### The band gaps of crystals of space group Cm, as calculated

For 14 crystals of space group Cm, the band gaps were calculated with LDA, using GPAW, and are collected in the following table. The calculations were done on structures that had previously been relaxed with rVV10. No calculation was needed for the mean atomic mass, since it follows from the formula.

| crystal | band gap (eV) | mean atomic mass (u) |
|---|---|---|
| GaB2PN2 | 1.28 | 25 |
| TiTeS | 0.00 | 69 |
| Fe2P2Se3S3 | 0.00 | 51 |
| Ge7SnSe8 | 0.74 | 79 |
| NbWTe4 | 0.00 | 131 |
| ZnSiSe3 | 0.33 | 66 |
| TiS2 | 0.00 | 37 |
| PtSn2Se3S3 | 0.44 | 85 |
| MoTeS | 0.73 | 85 |
| AlB2PN2 | 1.27 | 18 |
| Pt2MoSnS8 | 0.00 | 72 |
| GeSn3O4 | 1.32 | 62 |
| WMoTe4 | 0.79 | 132 |
| Pt2WSnS8 | 0.00 | 79 |

In this table, the mean atomic mass does not follow the band gap in any clear way. The 7 crystals that contain sulfur have a mean band gap of 0.17 eV, and the others one of 0.82 eV.

With LDA, band gaps are usually found to be smaller than the measured values.